**Values of minimum direct gap, density and formation energy in crystals that contain bismuth**

Calculations with PBE in VASP 6.6.1 supplied the minimum direct gap, density and formation energy of the 14 crystals that contain bismuth shown in the table.

| crystal | structure | minimum direct gap (eV) | density (g/cm³) | formation energy (eV/atom) |
|---|---|---|---|---|
| Bi2SO2 | I4/mmm | 1.59 | 8.8 | -0.9549 |
| GaInBi2O6 | P-6m2 | 1.92 | 7.8 | -1.3869 |
| NaPb2BiO6 | P4mm | 0.60 | 7.3 | -0.9879 |
| Ba2BiSbO6 | R-3 | 2.59 | 7.2 | -2.0353 |
| Bi2Sb2Te5Se | Pm | 0.50 | 6.6 | -0.1993 |
| ScBiSO2 | I4mm | 2.21 | 6.5 | -1.8769 |
| Ag3BiS3 | R3c | 1.41 | 6.3 | -0.1475 |
| NaBiO3 | R-3 | 1.22 | 6.1 | -1.1785 |
| Na2NbBiO6 | R3 | 1.34 | 5.6 | -1.7444 |
| InTlBi2F8 | Cm | 3.58 | 5.5 | -2.1881 |
| AgBiI4 | Imma | 1.24 | 5.4 | -0.5006 |
| Cs3Bi | Fm-3m | 0.53 | 4.7 | -0.3272 |
| KZrTiBiO6 | Cm | 3.15 | 4.6 | -2.4936 |
| B3BiO6 | C2 | 4.25 | 4.5 | -2.1687 |

In most pairs of crystals, the one whose minimum direct gap is larger has the lower formation energy. One departure from the trend concerns Ag3BiS3 and NaPb2BiO6. The minimum direct gap is 1.41 eV for Ag3BiS3 and 0.60 eV for NaPb2BiO6, while the formation energy is -0.1475 eV/atom and -0.9879 eV/atom respectively, so the formation energy of Ag3BiS3 is higher.

Of the entries, 9 contain oxygen. Their formation energy averages -1.6475 eV/atom, against -0.6725 eV/atom for the others. Ag3BiS3 shows the highest formation energy in the table (-0.1475 eV/atom), while KZrTiBiO6 shows the lowest formation energy (-2.4936 eV/atom).